The table below lists the outward shift of the neighbours and defect formation energy of 13 point defects in crystals that contain silicon, all calculated with MACE-MPA-0 in MACE.

| crystal | crystal structure | defect | mean outward shift of neighbours (Å) | defect formation energy (eV) |
|---|---|---|---|---|
| Si3Ge6Sn | R3m | Sn-on-Ge antisite (site 6 of 6), cell of 30 atoms | 0.134 | 0.2 |
| Co4Si3Ge | R3 | Co-on-Ge antisite, cell of 32 atoms | -0.032 | 0.7 |
| NiRuSi2 | P2_1 | Ru vacancy, cell of 31 atoms | -0.084 | 1.8 |
| W2Si3Ge | Amm2 | Ge vacancy, cell of 35 atoms | -0.035 | 1.2 |
| Ti2Si3Ge | C222 | Ti vacancy (site 3 of 3), cell of 23 atoms | -0.064 | 3.3 |
| Si3Ge2C | P3m1 | Ge vacancy (site 2 of 2), cell of 23 atoms | -0.346 | 1.2 |
| Si3N4 | P6_3/m | Si vacancy, cell of 41 atoms | 0.113 | 11.4 |
| SiC | Cm | Si vacancy (site 5 of 5), cell of 29 atoms | 0.256 | 2.4 |
| TiTaSi4 | Amm2 | Ti-on-Ta antisite, cell of 30 atoms | -0.024 | -0.6 |
| Si2SnO6 | C2 | Sn vacancy, cell of 35 atoms | -0.132 | 11.5 |
| SiGe3 | P3m1 | Si-on-Ge antisite (site 6 of 6), cell of 32 atoms | -0.048 | 0.1 |
| Mg4SiGeO8 | P3m1 | Mg vacancy (site 2 of 2), cell of 27 atoms | 0.076 | 9.2 |
| Hf2SiSnO8 | I-4m2 | Hf vacancy (4-fold site), cell of 23 atoms | 0.018 | 16.8 |

Among these crystals, the Hf vacancy in Hf2SiSnO8 has the highest defect formation energy, at 16.8 eV, while the Ti-on-Ta antisite in TiTaSi4 has the lowest, at -0.6 eV. Within this table, the outward shift of the neighbours and the defect formation energy show no clear relation to each other. Averaged over the 3 crystals that contain oxygen, the defect formation energy is 12.5 eV, while the remaining crystals average 2.2 eV.

Each defect is treated as neutral, and its energy is defined relative to the pure elements, with which atoms are exchanged.